# Electron affinity, ionisation energy and minimum direct gap of films that contain aluminium

Each row gives electron affinity, ionisation energy and minimum direct gap for one of 14 films that contain aluminium. The values come from HSE06 calculations in VASP 6.6.1. Structures were taken from an earlier relaxation with PBEsol.

| crystal | crystal structure | film | electron affinity (eV) | ionisation energy (eV) | minimum direct gap (eV) |
|---|---|---|---|---|---|
| Al2O3(0001) | R-3c | 6.5 Å | 1.605 | 8.361 | 6.79 |
| GaAlAs2(11-20) | P3m1 | 4.0 Å | 3.458 | 6.085 | 2.64 |
| AlGa2As3(11-20) | P3m1 | 4.0 Å | 3.417 | 5.780 | 2.51 |
| AlAs(110) | zinc blende | 12.0 Å | 4.156 | 5.819 | 2.28 |
| Al3GaSb4(11-20) | R3m | 4.4 Å | 3.535 | 5.477 | 2.06 |
| Al2CS(11-20) | R3m | 6.9 Å | 3.429 | 5.343 | 1.97 |
| AlGaSbP(11-20) | P3m1 | 8.2 Å | 3.598 | 5.439 | 1.93 |
| AlGaSbAs(11-20) | R3m | 8.4 Å | 3.847 | 5.292 | 1.71 |
| Al2TeC(11-20) | R3m | 7.3 Å | 3.620 | 5.109 | 1.59 |
| Al2SbP(11-20) | R3m | 10.3 Å | 4.405 | 5.359 | 1.41 |
| Al5As4P(100) | I-4m2 | 6.0 Å | 4.976 | 5.855 | 1.13 |
| Al3SbAs2(100) | Imm2 | 6.2 Å | 4.936 | 5.643 | 0.92 |
| Al2GaSbAs2(11-20) | P3m1 | 6.2 Å | 4.788 | 5.505 | 0.80 |
| Al3Sb2As(11-20) | P3m1 | 6.4 Å | 4.868 | 5.471 | 0.70 |

Of all crystals listed, Al2O3(0001) has the largest minimum direct gap (6.79 eV) and Al3Sb2As(11-20) the smallest (0.70 eV). Crystals with a larger minimum direct gap mostly have a smaller electron affinity.

Compare AlAs(110) with AlGaSbP(11-20). The minimum direct gap is 2.28 eV for AlAs(110) and 1.93 eV for AlGaSbP(11-20). The electron affinity is 4.156 eV for AlAs(110) and 3.598 eV for AlGaSbP(11-20), so AlAs(110) has the larger electron affinity despite its larger minimum direct gap. The 7 crystals that contain antimony have a mean minimum direct gap of 1.36 eV. The others have a mean of 2.70 eV.